## Calculated basal-plane Drude plasma energy, basal-plane product of resistivity and mean free path, density and volume per atom of crystals of space group P-3m1 that contain ruthenium

The values in the table below are the basal-plane Drude plasma energy, basal-plane product of resistivity and mean free path, density and volume per atom of 11 crystals of space group P-3m1 that contain ruthenium, calculated with r2SCAN using the unnamed code.

| crystal | basal-plane Drude plasma energy (eV) | basal-plane product of resistivity and mean free path (×10⁻¹⁶ Ω m²) | density (g/cm³) | volume per atom (Å³) |
|---|---|---|---|---|
| RhRu | 8.09 | 4.414 | 12.428 | 13.626 |
| IrRu | 8.53 | 4.910 | 17.567 | 13.861 |
| RuMo | 7.31 | 5.361 | 11.165 | 14.651 |
| Ru3Si2 | 6.58 | 5.765 | 8.621 | 13.844 |
| AlCu2Ru | 6.23 | 6.955 | 8.232 | 12.867 |
| Al2CuRu3 | 4.97 | 7.276 | 8.922 | 13.050 |
| TiAl2Ru3 | 4.83 | 10.402 | 8.215 | 13.645 |
| Al3Ni2Ru | 5.12 | 10.775 | 6.739 | 12.295 |
| Zr2RuN3 | 4.61 | 13.317 | 8.087 | 11.141 |
| Al3NiRu2 | 5.39 | 13.733 | 7.435 | 12.722 |
| NbAl2Ru3 | 3.94 | 14.822 | 8.810 | 14.139 |

The density follows the volume per atom fairly well, in the sense that crystals whose volume per atom is larger mostly have a higher density too. An example that does not follow the pattern is NbAl2Ru3, whose volume per atom of 14.139 Å³ exceeds the 13.626 Å³ of RhRu, while the density of NbAl2Ru3 (8.810 g/cm³) is lower than that of RhRu (12.428 g/cm³). To get the density, divide the mean atomic mass by the volume per atom. Taking the mass in u and the volume in Å³, the result times 1.6605 is the density in g/cm³. Of all the crystals in the table, RuMo has the largest volume per atom, at 14.651 Å³, while Zr2RuN3 has the smallest, at 11.141 Å³. With a volume per atom of 13.861 Å³, IrRu is almost level with Ru3Si2 at 13.844 Å³, but the density is 17.567 g/cm³ for IrRu and 8.621 g/cm³ for Ru3Si2.